SevenNet was used with SevenNet-0 to calculate the Young's modulus, density and mean nearest-neighbour distance of the 14 crystals that contain cadmium tabulated below. Mean atomic mass depends only on the formula, so it is listed as given rather than computed.

```
crystal      structure  Young's modulus (GPa)  density (g/cm³)  mean atomic mass (u)  mean nearest-neighbour distance (Å)
Cd2HgTe3          Imm2                     27             6.11                 134.7                               2.8724
Sc3Cd2AgSn3       Amm2                     12             6.62                  91.5                               2.8916
Cd4Se3S          P-43m                     38             5.14                  89.8                               2.6261
Zn6CdHgSe8          Cm                     48             5.50                  83.6                               2.5078
NaLaCd4P4         P2/m                     60             5.24                  73.5                               2.6996
MgCdSi2As4         I-4                     53             4.16                  61.6                               2.4602
CaZnCd2O4           Pm                     58             5.11                  49.3                               2.1185
Mg3Cd5O8            Pm                     72             5.25                  47.7                               2.0930
Mg2CdCu3P4       P-42m                     70             4.36                  47.6                               2.4235
MgZnCd2O4           Pm                     78             5.44                  47.3                               2.0496
Mg3Zn2CdO6          Pm                    104             4.36                  34.3                               2.0074
Mg3CdSiSnO8        R3m                    139             4.77                  32.9                               1.9063
Mg3CdO4             Cm                     98             3.87                  31.2                               2.0185
Mg4ZnCdO6         C2/m                    180             4.92                  30.9                               2.0977
```

Sorting the table by Young's modulus shows that the mean atomic mass is mostly lower where the Young's modulus is higher, though not in every case. Cd2HgTe3 and Sc3Cd2AgSn3 go against this tendency. The Young's modulus of Cd2HgTe3 is higher (27 GPa compared with 12 GPa), but its mean atomic mass, at 134.7 u, is higher than the 91.5 u of Sc3Cd2AgSn3. Of the crystals in the table, 7 contain oxygen. Their mean Young's modulus is 104 GPa, whereas the others average 44 GPa. Across the set, Young's modulus ranges from 12 GPa for Sc3Cd2AgSn3 to 180 GPa for Mg4ZnCdO6.